The following table covers 12 films that contain arsenic. The electron affinity, surface energy, ionisation energy and band gap given there were calculated in VASP with r2SCAN.

```
crystal            crystal structure    film  electron affinity (eV)  surface energy (J/m²)  ionisation energy (eV)  band gap (eV)
AlAs(001)                       Pa-3   3.5 Å                    3.66                   0.44                    5.86          2.200
Al2In3As5(11-20)                 R3m   4.2 Å                    3.54                   0.52                    5.57          2.037
AlInAsP(100)                  Pmn2_1   8.2 Å                    3.92                   0.77                    5.65          1.724
GaAs(110)                zinc blende  18.4 Å                    3.98                   0.73                    5.14          1.156
Ga6Sb2AsP3(100)                   C2  12.3 Å                    4.00                   0.62                    5.10          1.102
CdGeAs2(110)                   I-42d  16.8 Å                    4.39                   0.59                    5.19          0.797
Al4SbAsP2(11-20)                 R3m  10.1 Å                    4.47                   0.75                    5.17          0.702
AlGa3As2P2(010)                   Cm   5.9 Å                    4.90                   0.89                    5.55          0.646
Cs4CdAsP(11-20)                  R3m   9.3 Å                    1.85                   0.24                    2.47          0.621
Ga2AsP(11-20)                    R3m   5.9 Å                    4.86                   0.85                    5.44          0.587
Ga2InSbAs2(11-20)               P3m1   6.4 Å                    4.57                   0.49                    5.13          0.553
PdPtAs4(001)                  P2_1/c   6.0 Å                    4.84                   0.91                    5.13          0.292
```

The largest band gap belongs to AlAs(001) (2.200 eV), and the smallest band gap to PdPtAs4(001) (0.292 eV). Crystals with a larger band gap tend, on the whole, to have a smaller electron affinity. This does not hold for GaAs(110) and Cs4CdAsP(11-20). The band gap of GaAs(110) is larger, at 1.156 eV against 0.621 eV, but its electron affinity is larger, at 3.98 eV against 1.85 eV.